The table below lists the density and volume per atom of 9 crystals that contain copper, which I calculated with r2SCAN in VASP 6.6.1. The mean atomic mass in the table is not a calculated result. It follows directly from the chemical formula.

```
crystal      structure  density (g/cm³)  mean atomic mass (u)  volume per atom (Å³)
InCuTeS             Cc              5.5                  84.5                 25.38
AlCuSe2       P6_3/mmc              4.7                  62.1                 21.94
BeCu2SnSe4         I-4              5.5                  71.3                 21.57
Cu5Br4F         I4/mmm              5.8                  65.6                 18.88
CuSn         CsCl type              8.2                  91.1                 18.37
Ti4Al3CoCu8     P4/mmm              6.5                  52.5                 13.40
AlNiCuAg         F-43m              8.1                  64.3                 13.16
LiAlCu2        Heusler              5.4                  40.3                 12.43
NiCuO2            Pmmm              6.2                  38.6                 10.28
```

InCuTeS has the largest volume per atom in the table, at 25.38 Å³, and NiCuO2 the smallest volume per atom, at 10.28 Å³. Volume per atom and mean atomic mass broadly move together. Most crystals with a larger volume per atom also have a higher mean atomic mass. An example against the trend: AlCuSe2 has a larger volume per atom than CuSn, 21.94 Å³ compared with 18.37 Å³, and still a lower mean atomic mass, 62.1 u compared with 91.1 u.